Listed below are 14 selenium vacancies in crystals that contain selenium, each with its gap between filled and empty levels and defect formation energy, all calculated with PBEsol as implemented in GPAW.

```
crystal      crystal structure                                                                 defect  gap between filled and empty levels (eV)  defect formation energy (eV)
ZnHg4Se5                   R3m                             Se vacancy (site 3 of 5), cell of 29 atoms                                     0.000                          1.67
Hg2TeSe                    R3m                                           Se vacancy, cell of 27 atoms                                     0.000                          1.48
Cd3Hg3TeSe5               P3m1                             Se vacancy (site 3 of 5), cell of 35 atoms                                     0.000                          2.35
Ta2Se5                    Pbam                             Se vacancy (site 1 of 3), cell of 27 atoms                                     0.000                          2.80
La2SeO2                  P-3m1                                           Se vacancy, cell of 29 atoms                                     0.035                          4.57
BiSbTeSe2                    –            Se vacancy (next to 2 Bi and 1 Sb), sheet, cell of 19 atoms                                     0.387                          1.35
GaCuSe2                  I-42d                                           Se vacancy, cell of 31 atoms                                     0.412                          2.56
K2Se                    I4/mmm  Se vacancy, +1.5% biaxial strain in the (001) plane, cell of 23 atoms                                     0.551                          0.52
ZnSe2                     Pa-3                                           Se vacancy, cell of 23 atoms                                     0.746                          0.39
Cd3Te2Se                 I-4m2                                           Se vacancy, cell of 29 atoms                                     0.964                          2.80
ZnCd2TeSe2                  Cm                   Se vacancy (next to 2 Cd and 2 Zn), cell of 35 atoms                                     1.033                          2.70
CdSe                  wurtzite                                           Se vacancy, cell of 35 atoms                                     1.139                          1.62
Zn2SeS                     R3m                             Se vacancy (site 1 of 2), cell of 31 atoms                                     1.414                          3.48
Mg2Zn2SeS3                P3m1                                           Se vacancy, cell of 31 atoms                                     1.649                          3.62
```

Comparing the defect formation energy with the gap between filled and empty levels across the table reveals no consistent pattern. The mean gap between filled and empty levels is 0.000 eV among the 3 crystals that contain mercury and 0.757 eV among those that do not. Defect energies are reported for neutral defects, with atoms exchanged against the pure elements.